**Density of states near the Fermi level, electron mean free path at 300 K and mean nearest-neighbour distance of crystals that contain antimony**

The values in the table are computed ones: the density of states near the Fermi level, electron mean free path at 300 K and mean nearest-neighbour distance of 10 crystals that contain antimony, from PBEsol runs in the unnamed code. The mean atomic mass is not a calculated property here. It is taken straight from the composition given by the formula.

| crystal | structure | DOS within 0.2 eV of the Fermi level (states/eV per atom) | electron mean free path at 300 K (nm) | mean nearest-neighbour distance (Å) | mean atomic mass (u) |
|---|---|---|---|---|---|
| Ni3Sb | P6_3/mmc | 0.78 | 6.4 | 2.56 | 74.5 |
| Ga2SbP | R-3m | 0.43 | 4.6 | 2.62 | 73.0 |
| NiAuSnSb | P3m1 | 0.43 | 10.5 | 2.63 | 124.0 |
| PtSnSb | Pmn2_1 | 0.32 | 9.9 | 2.65 | 145.2 |
| CuAgSb2 | P-3m1 | 0.43 | 7.1 | 2.70 | 103.7 |
| AuSnSb | Pmn2_1 | 0.38 | 8.8 | 2.72 | 145.8 |
| InPd2Sb | P-6m2 | 0.49 | 7.6 | 2.72 | 112.4 |
| AlSb | Pmmn | 0.43 | 3.6 | 2.79 | 74.4 |
| Ag3Sb | P-3m1 | 0.31 | 11.3 | 2.87 | 111.3 |
| ScHfSb | P4/nmm | 0.84 | 4.2 | 2.92 | 115.1 |

Sorted from the longest electron mean free path at 300 K to the shortest electron mean free path at 300 K, the list starts with Ag3Sb at 11.3 nm and ends with AlSb at 3.6 nm. Most crystals with a longer electron mean free path at 300 K show a lower density of states near the Fermi level, but this holds as a tendency rather than a rule. Compare Ni3Sb with AlSb. Although Ni3Sb has a longer electron mean free path at 300 K (6.4 nm versus 3.6 nm), its density of states near the Fermi level is higher (0.78 states/eV per atom versus 0.43 states/eV per atom). Another exception appears when InPd2Sb is compared with Ga2SbP. Although InPd2Sb has the longer electron mean free path at 300 K of the two (7.6 nm versus 4.6 nm), its density of states near the Fermi level of 0.49 states/eV per atom is higher than the value of 0.43 states/eV per atom found for Ga2SbP. If we split the table into the 3 crystals that contain tin and the rest, the mean electron mean free path at 300 K comes out at 9.7 nm and 6.4 nm respectively.